Computed shear modulus and bulk modulus for crystals of space group F-43m

We calculated the shear modulus and bulk modulus of 11 crystals of space group F-43m with PET-OMat-S, using UPET, and list them in the following table. Unlike the calculated columns, the mean atomic mass comes from the formula.

| crystal | mean atomic mass (u) | shear modulus (GPa) | bulk modulus (GPa) |
|---|---|---|---|
| Li2CdAg | 59 | 8 | 40.27 |
| Li2InAg | 59 | 19 | 41.09 |
| AlCoAgIr | 97 | 28 | 164.92 |
| ErYGaCd | 110 | 29 | 61.09 |
| NiCuAgSn | 87 | 30 | 113.64 |
| Al4NiPdO8 | 29 | 32 | 179.74 |
| InMo4Se8 | 87 | 32 | 68.74 |
| ZnIn4NiO8 | 51 | 44 | 134.86 |
| ZrHfCo4 | 84 | 71 | 164.71 |
| SmScIr4 | 161 | 79 | 198.27 |
| TiCo4Mo | 63 | 107 | 196.12 |

In most cases, the higher the bulk modulus, the higher the shear modulus. AlCoAgIr runs against this trend: its bulk modulus is higher than that of InMo4Se8 (164.92 GPa against 68.74 GPa), yet its shear modulus is lower (28 GPa against 32 GPa). For AlCoAgIr and ZrHfCo4, the bulk modulus is almost the same, 164.92 GPa and 164.71 GPa, whereas the shear modulus is clearly different, 28 GPa and 71 GPa.